## Table of volume per atom, Grüneisen parameter and Poisson's ratio for crystals that contain boron

Here is what I got for 8 crystals that contain boron. The table lists their volume per atom, Grüneisen parameter and Poisson's ratio, all calculated with PBEsol in VASP.

```
crystal          volume per atom (Å³)  Grüneisen parameter at 300 K  Poisson's ratio
Al2BP3 (P3m1)                  17.451                           0.5             0.26
Ga3BAs4 (P-43m)                20.154                           0.8             0.23
InBAsN (R3m)                   14.811                           1.0             0.27
LaB2C2 (P4/mbm)                11.329                           1.1             0.22
Lu2ZrB6 (R-3m)                 10.600                           1.3             0.13
ZrTi2B6 (R-3m)                  9.014                           1.3             0.13
Zr2HfB6 (R-3m)                  9.970                           1.3             0.14
ZrNb2B6 (R-3m)                  9.397                           1.6             0.19
```

The Grüneisen parameter ranges from 0.5 for Al2BP3 up to 1.6 for ZrNb2B6. Crystals with a larger volume per atom mostly have a smaller Grüneisen parameter, though not in every case. One case that doesn't fit is Ga3BAs4 compared with Al2BP3. The volume per atom of Ga3BAs4 is 20.154 Å³ and that of Al2BP3 is 17.451 Å³, but the Grüneisen parameter of Ga3BAs4 (0.8) is larger than the 0.5 of Al2BP3. I get a mean Grüneisen parameter of 1.4 for the 4 crystals that contain zirconium and 0.9 for all others.